The table collects calculated maximum zone-centre phonon frequency without LO shift, density of states near the Fermi level and mean nearest-neighbour distance for 8 crystals that contain tantalum. The method was BLYP, and the program SIESTA 5.4.2.

\begin{tabular}{lrrrr}
\hline
crystal & structure & max. phonon at Γ, no LO shift (cm⁻¹) & DOS within 0.2 eV of the Fermi level (states/eV per atom) & mean nearest-neighbour distance (Å) \\
\hline
Ca2TaBiO6 & P4/mmm & 765.3 & 0.1 & 2.25 \\
Sr2TaBiO6 & P4/mmm & 744.1 & 0.1 & 2.27 \\
TaPb2BiO6 & P4/mmm & 728.5 & 0.1 & 2.27 \\
Ta6CN2 & P312 & 648.8 & 0.3 & 2.20 \\
TaC & rock salt & 498.4 & 0.3 & 2.26 \\
TaC & WC type & 461.2 & 0.9 & 2.30 \\
Ta2Rh & I4/mcm & 311.8 & 0.8 & 2.71 \\
Ta3Ga & Pm-3n & 208.4 & 1.5 & 2.70 \\
\hline
\end{tabular}

By and large, the maximum zone-centre phonon frequency without LO shift falls as the density of states near the Fermi level rises in this table, so that a higher density of states near the Fermi level usually means a lower maximum zone-centre phonon frequency without LO shift. The tendency has exceptions. One is TaC (WC type), which has a higher density of states near the Fermi level than Ta2Rh (0.9 states/eV per atom against 0.8 states/eV per atom) but a maximum zone-centre phonon frequency without LO shift of 461.2 cm⁻¹, higher than the 311.8 cm⁻¹ of Ta2Rh. The highest maximum zone-centre phonon frequency without LO shift in the table belongs to Ca2TaBiO6, at 765.3 cm⁻¹, and the lowest to Ta3Ga, at 208.4 cm⁻¹. The 3 crystals that contain oxygen have a mean maximum zone-centre phonon frequency without LO shift of 746.0 cm⁻¹, the others one of 425.7 cm⁻¹.